For 14 crystals that contain silicon, I calculated the volume per atom, Young's modulus and longitudinal speed of sound with PBE in CP2K 2026.2. The results are in the table below. The densities here are likely to be slightly too low, since PBE usually gives volumes somewhat larger than measured.

\begin{tabular}{lrrrr}
\hline
crystal & structure & volume per atom (Å³) & Young's modulus (GPa) & longitudinal speed of sound (km/s) \\
\hline
Si7Ge & P-43m & 20.782 & 149.56 & 7.9 \\
SrSi2 & P4\_132 & 23.392 & 80.30 & 5.5 \\
PtSi & Pnma & 15.377 & 187.76 & 4.7 \\
Si5Ge3 & P-43m & 21.621 & 141.10 & 6.7 \\
Si2Ge5C & P-42m & 19.836 & 138.67 & 5.9 \\
Nb2CrSi6 & C222 & 13.907 & 329.87 & 8.2 \\
Si3GeSn2 & Imm2 & 25.912 & 101.08 & 5.2 \\
SiGe7 & P-43m & 23.525 & 112.90 & 5.1 \\
TaSi3Ge4 & P-43m & 23.346 & 67.24 & 4.6 \\
Si3Sn & Fmm2 & 25.320 & 92.54 & 5.8 \\
CrSi2 & P6\_222 & 11.849 & 371.60 & 8.9 \\
SiGe & R-3m & 22.055 & 133.57 & 6.2 \\
SiGe2Pb & F-43m & 27.332 & 70.39 & 3.8 \\
SiGe9 & Imm2 & 23.632 & 112.16 & 5.1 \\
\hline
\end{tabular}

The longitudinal speed of sound ranges from 3.8 km/s for SiGe2Pb to 8.9 km/s for CrSi2. Crystals with a higher longitudinal speed of sound tend, on the whole, to have a higher Young's modulus as well. This does not hold for Si3Sn and PtSi. The longitudinal speed of sound of Si3Sn is higher, at 5.8 km/s against 4.7 km/s, but its Young's modulus is lower, at 92.54 GPa against 187.76 GPa.